Table: minimum optical phonon frequency, maximum zone-centre phonon frequency without LO shift and lattice parameter a of crystals of space group P-42m that contain antimony

For 6 crystals of space group P-42m that contain antimony, the minimum optical phonon frequency, maximum zone-centre phonon frequency without LO shift and lattice parameter a were calculated with PET-OMat-S in UPET 0.3.1. The results are given below.

```
crystal,min. optical phonon at Γ (cm⁻¹),"max. phonon at Γ, no LO shift (cm⁻¹)",a (Å)
Al4SbAs2P,81,380.07,5.8016
In4SbAs2P,49,267.48,6.2513
Mg3Cd3Sb4,-32,230.49,6.8620
Mg2CdCu3Sb4,-27,219.69,6.2537
MgZn5Sb4,-40,216.74,6.5403
B4SbAs2P,161,752.85,4.8717
```

The lattice parameter a ranges from 4.8717 Å for B4SbAs2P to 6.8620 Å for Mg3Cd3Sb4. Ranked by minimum optical phonon frequency, the crystals largely fall in the reverse order in lattice parameter a, but the match is not exact. Compare Mg3Cd3Sb4 and MgZn5Sb4: the minimum optical phonon frequency is -32 cm⁻¹ for Mg3Cd3Sb4 and -40 cm⁻¹ for MgZn5Sb4, so Mg3Cd3Sb4 has the higher minimum optical phonon frequency. Its lattice parameter a is nevertheless larger, at 6.8620 Å against 6.5403 Å. Imaginary phonon frequencies are listed as negative numbers in this table. Any such entry means the structure is not stable in its current form.